Calculated bulk modulus and density for crystals that contain zirconium

None of the values in this table are measured. The bulk modulus and density of these 7 crystals that contain zirconium come from SevenNet-0 calculations carried out in SevenNet. Unlike the other columns, the mean atomic mass needs no calculation, since the formula alone fixes it.

```
crystal              bulk modulus (GPa)  mean atomic mass (u)  density (g/cm³)
ZrTaAlC3 (C2/c)                   228.9                 55.86             8.06
ZrW3C2 (P6_3/mmc)                 207.8                111.13            13.24
ZrNb2Mn8Al (P3m1)                 180.1                 61.96             7.72
ZrSiC2 (Cm)                       172.1                 35.83             4.48
Ba3Zr2NbO9 (P4/mmm)               152.1                 55.42             6.10
ZrTiNb2Si4 (Pm)                   146.8                 54.66             5.69
Sc5Zr3Si8 (C2)                    112.3                 45.20             4.18
```

The highest bulk modulus in the table belongs to ZrTaAlC3, at 228.9 GPa, and the lowest to Sc5Zr3Si8, at 112.3 GPa. A higher density usually goes with a higher bulk modulus in this table. This is a tendency, and it has exceptions. The tendency does not hold everywhere. Take ZrW3C2 and ZrTaAlC3: ZrW3C2 has the higher density, 13.24 g/cm³ against 8.06 g/cm³, but its bulk modulus of 207.8 GPa is lower than the 228.9 GPa of ZrTaAlC3. It helps to group the crystals. Those that contain carbon, 3 in all, have a mean bulk modulus of 202.9 GPa, while the others come to 147.8 GPa.